The table lists the density and shear modulus of 15 crystals of space group C2, calculated with PET-OMAD-S+D3(BJ) in UPET 0.3.1.

| crystal | density (g/cm³) | shear modulus (GPa) |
|---|---|---|
| Al2In4B2Sb3As5 | 5.531 | 29.99 |
| Al2Cu2SeS3 | 4.053 | 30.42 |
| AlGaInSbAs2 | 5.224 | 25.94 |
| Zn6Te2Se3S | 5.569 | 26.74 |
| Hf3Si3N8 | 7.677 | 77.65 |
| Al2Ga4PN5 | 4.940 | 83.70 |
| Mg3Zn3Al4N8 | 4.168 | 69.00 |
| Al3InAs2N2 | 4.775 | 52.57 |
| Ga2Cu2SeS3 | 4.974 | 31.88 |
| AlGa3In2Sb2As4 | 5.459 | 26.01 |
| Zr3Si3N8 | 4.842 | 67.97 |
| Zn2Cd2Te3Se | 5.990 | 17.86 |
| Al3GaIn2Sb2As4 | 4.982 | 25.96 |
| Si2GeS6 | 2.908 | 15.97 |
| In2Cu2SeS3 | 5.291 | 21.00 |

Al2Ga4PN5 has the highest shear modulus in the table, at 83.70 GPa, while Si2GeS6 has the lowest, at 15.97 GPa. The shear modulus and the density do not appear to be related in any consistent way here. For Al2Cu2SeS3 30.42 GPa, Ga2Cu2SeS3 31.88 GPa, In2Cu2SeS3 21.00 GPa, which differ only in one element taken from successive rows of the same group, the shear modulus does not vary monotonically.